**Computed volume per atom and net spin moment per atom of crystals that contain fluorine**

The volume per atom and net spin moment per atom of 14 crystals that contain fluorine, calculated at the r2SCAN level with the unnamed code, are listed in the table.

```json
[
  {"crystal": "Li4Co3OF8", "structure": "Cm", "volume per atom (Å³)": 9.354, "net moment per atom (μB)": 0.6},
  {"crystal": "NiAuF6", "structure": "P3", "volume per atom (Å³)": 12.542, "net moment per atom (μB)": 0.2},
  {"crystal": "BaCoF6", "structure": "R-3m", "volume per atom (Å³)": 13.997, "net moment per atom (μB)": 0.6},
  {"crystal": "MnFeF6", "structure": "R-3", "volume per atom (Å³)": 14.192, "net moment per atom (μB)": 1.1},
  {"crystal": "TiCoF6", "structure": "P4/mmm", "volume per atom (Å³)": 14.568, "net moment per atom (μB)": 0.4},
  {"crystal": "CdMoF6", "structure": "R-3", "volume per atom (Å³)": 14.748, "net moment per atom (μB)": 0.2},
  {"crystal": "KNaFeF4", "structure": "I4mm", "volume per atom (Å³)": 14.780, "net moment per atom (μB)": 0.0},
  {"crystal": "CsLiCoF4", "structure": "P4/mmm", "volume per atom (Å³)": 16.041, "net moment per atom (μB)": 0.0},
  {"crystal": "ZrCuF6", "structure": "Fm-3m", "volume per atom (Å³)": 16.119, "net moment per atom (μB)": 0.1},
  {"crystal": "MoBiF6", "structure": "R-3", "volume per atom (Å³)": 16.200, "net moment per atom (μB)": 0.4},
  {"crystal": "Cs2NaCoF6", "structure": "R-3m", "volume per atom (Å³)": 16.923, "net moment per atom (μB)": 0.4},
  {"crystal": "ZrMnF6", "structure": "Fm-3m", "volume per atom (Å³)": 17.441, "net moment per atom (μB)": 0.6},
  {"crystal": "Ba2Fe2Se2OF2", "structure": "I4/mmm", "volume per atom (Å³)": 19.094, "net moment per atom (μB)": 0.9},
  {"crystal": "BaMnF6", "structure": "Fm-3m", "volume per atom (Å³)": 21.120, "net moment per atom (μB)": 0.4}
]
```

Among the crystals listed, BaMnF6 exhibits the largest volume per atom, at 21.120 Å³, while Li4Co3OF8 exhibits the smallest, at 9.354 Å³. For the crystals considered here, volume per atom and net spin moment per atom vary largely independently of each other. A close match in volume per atom between BaCoF6 (13.997 Å³) and MnFeF6 (14.192 Å³) is not reflected in the net spin moment per atom, which amounts to 0.6 μB and 1.1 μB, respectively. A mean volume per atom of 18.070 Å³ is found for the 3 crystals that contain barium, and of 14.810 Å³ for the others.